# Calculated maximum atomic spin moment and maximum gap near the Fermi level, point defects in crystals that contain aluminium

Here we collect maximum atomic spin moment and maximum gap near the Fermi level of 6 point defects in crystals that contain aluminium, each value calculated with r2SCAN+D3(BJ) using the unnamed code. The structures come from an earlier relaxation with PBEsol, a different method from the one used here.

| crystal | crystal structure | defect | max. spin moment of an atom (μB) | max. gap near the Fermi level (eV) |
|---|---|---|---|---|
| Al3GaO6 | Cm | middle pair of N dopants, cell of 30 atoms | 0.615 | 2.10 |
| ScAlN2 | Pmmm | Sc vacancy, +1.6% biaxial strain in the (100) plane, cell of 63 atoms | 0.208 | 1.45 |
| AlN | wurtzite | N vacancy, +1% biaxial strain in the (0001) plane, cell of 35 atoms | 0.027 | 2.88 |
| Ga3AlN4 | Cm | Ga vacancy (site 2 of 3), cell of 31 atoms | 0.559 | 0.92 |
| Sc3AlO6 | R3 | F interstitial, cell of 41 atoms | 0.152 | 4.61 |
| ScAl3O6 | Cm | Al vacancy (site 2 of 3), cell of 29 atoms | 0.625 | 4.20 |

The maximum atomic spin moment is largest for the Al vacancy in ScAl3O6 (0.625 μB) and smallest for the N vacancy in AlN (0.027 μB). The maximum gap near the Fermi level does not follow the maximum atomic spin moment in any clear way here. Al3GaO6 (middle pair of N dopants) matches the Al vacancy in ScAl3O6 closely in maximum atomic spin moment (0.615 μB against 0.625 μB) but not in maximum gap near the Fermi level, where it has 2.10 eV against 4.20 eV.